Listed are 6 crystals of space group P6_3mc and their band gaps. The calculations used rev-vdW-DF2 and were carried out in CP2K 2026.2. The structures come from an earlier relaxation with r2SCAN. No calculation lies behind the mean atomic mass. It follows directly from the formula.

```
crystal  band gap (eV)  mean atomic mass (u)
TiC              0.268                 29.94
ZrC              0.527                 51.62
WSiC2            0.000                 58.99
SnC              1.481                 65.36
CsTaS3           0.474                 82.01
TaC              0.000                 96.48
```

The band gap does not follow the mean atomic mass in any consistent way here.